### Minimum optical phonon frequency and band gap for a set of crystals of space group C2/m

For 12 crystals of space group C2/m, the table gives the minimum optical phonon frequency and band gap as calculated with HSE06. The calculations were run in the unnamed code.

\begin{tabular}{lrr}
\hline
crystal & min. optical phonon at Γ (cm⁻¹) & band gap (eV) \\
\hline
NbMoSi4 & 203 & 0.0 \\
AlWO4 & 160 & 2.3 \\
MgC2 & 153 & 3.6 \\
WAs2 & 123 & 0.0 \\
CaC2 & 94 & 3.6 \\
Sc2S3 & 83 & 2.1 \\
Sc2Se3 & 63 & 1.6 \\
SrC2 & 62 & 3.7 \\
Ba2LaTaO6 & 59 & 5.1 \\
AlWSe4 & 56 & 0.0 \\
In2O3 & 42 & 2.5 \\
BaW2S6 & 26 & 1.3 \\
\hline
\end{tabular}

The lowest minimum optical phonon frequency belongs to BaW2S6, at 26 cm⁻¹. The highest belongs to NbMoSi4, at 203 cm⁻¹. The minimum optical phonon frequency does not follow the band gap in any obvious pattern here. In the series MgC2 153 cm⁻¹, CaC2 94 cm⁻¹, SrC2 62 cm⁻¹, only one element changes, moving down a group of the periodic table, and the minimum optical phonon frequency falls at every step.